Below are 7 crystals of three elements with their refractive index, static permittivity, birefringence and Young's modulus, calculated with PBEsol using VASP.

```json
[
  {"crystal": "Na3TaS4 (P-43m)", "long-wavelength refractive index": 1.522, "static relative permittivity": 3.2, "birefringence, extraordinary less ordinary index": 0.000, "Young's modulus (GPa)": 10.37},
  {"crystal": "RbKTe (half-Heusler)", "long-wavelength refractive index": 1.879, "static relative permittivity": 6.1, "birefringence, extraordinary less ordinary index": 0.000, "Young's modulus (GPa)": 15.71},
  {"crystal": "Ca2MgTe3 (P-3m1)", "long-wavelength refractive index": 2.724, "static relative permittivity": 14.8, "birefringence, extraordinary less ordinary index": 0.007, "Young's modulus (GPa)": 64.49},
  {"crystal": "BeMoO4 (F-43m)", "long-wavelength refractive index": 1.612, "static relative permittivity": 4.4, "birefringence, extraordinary less ordinary index": 0.000, "Young's modulus (GPa)": 73.70},
  {"crystal": "Sr3PbS4 (Pm-3m)", "long-wavelength refractive index": 2.784, "static relative permittivity": 53.3, "birefringence, extraordinary less ordinary index": 0.000, "Young's modulus (GPa)": 81.60},
  {"crystal": "AlAgO2 (P6_3/mmc)", "long-wavelength refractive index": 2.439, "static relative permittivity": 10.6, "birefringence, extraordinary less ordinary index": -0.172, "Young's modulus (GPa)": 171.15},
  {"crystal": "AlInO3 (R3c)", "long-wavelength refractive index": 2.053, "static relative permittivity": 13.4, "birefringence, extraordinary less ordinary index": -0.064, "Young's modulus (GPa)": 257.14}
]
```

Sr3PbS4 has the highest static permittivity in the table, at 53.3. Na3TaS4 has the lowest static permittivity, at 3.2. On the whole, the static permittivity and the refractive index rise together, though not in every case. AlInO3 and AlAgO2 are an exception. AlInO3 has a higher static permittivity than AlAgO2 (13.4 and 10.6), but a lower refractive index (2.053 and 2.439).